Point defects in crystals that contain cobalt, with calculated distance to the site's neighbours, change in volume per atom and substitution energy

Calculations with r2SCAN in the unnamed plane-wave code gave the distance to the site's neighbours, change in volume per atom and substitution energy shown here. The table contains 14 point defects in crystals that contain cobalt.

| crystal | crystal structure | defect | mean distance to neighbours (Å) | change in volume (%) | substitution energy (eV) |
|---|---|---|---|---|---|
| La3Co4Sn13 | Pm-3n | In-doped, cell of 40 atoms | 3.29 | -0.034 | -0.15 |
| CoSn2 | I4/mcm | Al-doped, cell of 24 atoms | 3.09 | -1.554 | -0.42 |
| CoCuSn4 | P4/mmm | Fe-doped, cell of 24 atoms | 2.66 | -1.895 | 0.66 |
| Al2CoAg | P4/mmm | Pb-doped, cell of 32 atoms | 2.66 | 3.181 | 2.56 |
| V3Co | Pm-3n | Pt-doped, cell of 32 atoms | 2.64 | 1.502 | -1.19 |
| MnCo2Sn | Heusler | Rh-doped, cell of 32 atoms | 2.64 | 1.274 | -0.86 |
| Co3PdSi3Ge | R3 | Zn-doped, cell of 32 atoms | 2.63 | -0.306 | -0.84 |
| CoNi3Si4 | R3 | Ga-doped, cell of 32 atoms | 2.58 | 0.625 | -0.23 |
| CoSi | P2_13 | V-doped, cell of 32 atoms | 2.56 | 2.077 | 1.20 |
| TiAlCo2 | Heusler | Ga-doped, cell of 32 atoms | 2.52 | -0.049 | 0.42 |
| Co | hcp | Ga-doped, cell of 36 atoms | 2.51 | 1.167 | -0.15 |
| Co2Si | Pnma | Ni-doped, cell of 24 atoms | 2.51 | 0.230 | -0.35 |
| Co3NiSi8 | Pmmm | Ga-doped, cell of 24 atoms | 2.38 | 1.132 | 0.66 |
| HfCoNiSi2 | C2/m | Ge-doped, cell of 30 atoms | 2.31 | 0.673 | 0.87 |

Among these crystals, the substitution energy is highest for Pb-doped Al2CoAg (2.56 eV). It is lowest for Pt-doped V3Co (-1.19 eV). No clear link between the distance to the site's neighbours and the substitution energy appears in these data.

Each defect is neutral. Its energy is computed for atoms exchanged with the pure elements.